**Elastic constant C12 and Debye temperature of crystals that contain chlorine**

Calculated values of elastic constant C12 and Debye temperature are given for 10 crystals that contain chlorine. The calculations used MACE-MPA-0 in MACE.

| crystal | structure | C12 (GPa) | elastic Debye temperature (K) |
|---|---|---|---|
| CsGaCl3 | cubic perovskite | 24.5 | 205.0 |
| Na3LiCl4 | P-43m | 18.0 | 176.0 |
| Cs2Sr2Br3Cl3 | P-4m2 | 6.3 | 162.1 |
| Mg2PCl | R3m | 40.5 | 244.2 |
| Cs2TiCl6 | Fm-3m | 4.8 | 124.4 |
| CsKSnCl6 | F-43m | 4.8 | 132.9 |
| Li6NCl3 | P-3m1 | 21.1 | 476.5 |
| ZnPbCl6 | R-3 | 6.1 | 194.4 |
| Li6FeCl8 | Fm-3m | 23.3 | 347.1 |
| MgCl2 | I-42d | 1.8 | 154.3 |

On the whole, the elastic constant C12 rises with the Debye temperature. Compare Li6NCl3 with CsGaCl3: the Debye temperature is 476.5 K against 205.0 K, so higher for Li6NCl3, while the elastic constant C12 of Li6NCl3 is lower, 21.1 GPa against 24.5 GPa. Mg2PCl has the highest elastic constant C12 (40.5 GPa), while MgCl2 has the lowest elastic constant C12 (1.8 GPa).